The following table contains calculated Debye temperature, refractive index and shear modulus for 17 crystals of three elements. The calculations were done with PBEsol in VASP.

```
crystal	elastic Debye temperature (K)	long-wavelength refractive index	shear modulus (GPa)
CaMgO4 (P2_1/c)	546	1.82	43
Na2HCl (R-3m)	343	1.69	14
AlGaO3 (R-3)	749	1.94	117
SrBrF (P4/nmm)	264	1.82	24
HfPtGe (half-Heusler)	282	4.10	66
SrCa2Sb2 (P-3m1)	212	2.89	17
Mg2TeSe (Pmn2_1)	204	2.30	13
Cs3NaI4 (Pm-3m)	101	1.72	5
Mg2TeSe (Cm)	202	2.29	12
CsAlO2 (Fd-3m)	409	1.82	47
Be5CdSe6 (P3m1)	366	2.55	40
TiPtSn (half-Heusler)	301	4.46	61
Cs2IBr (Heusler)	116	1.82	7
ZrSiO4 (I4_1/amd)	701	2.05	102
LiAgCl2 (P4/mmm)	226	2.06	13
K4Cl3F (Pm-3m)	250	1.51	11
ScNbO4 (Cmmm)	644	2.41	92
```

In general, the shear modulus is higher where the Debye temperature is higher, though not in every case. This does not hold for CaMgO4 and HfPtGe. Although the Debye temperature of CaMgO4 is higher (546 K compared with 282 K), its shear modulus of 43 GPa is lower than the 66 GPa of HfPtGe. The 5 crystals that contain oxygen have a mean Debye temperature of 610 K, compared with 239 K for the others. I obtain the highest Debye temperature for AlGaO3, with 749 K, and the lowest for Cs3NaI4, with 101 K.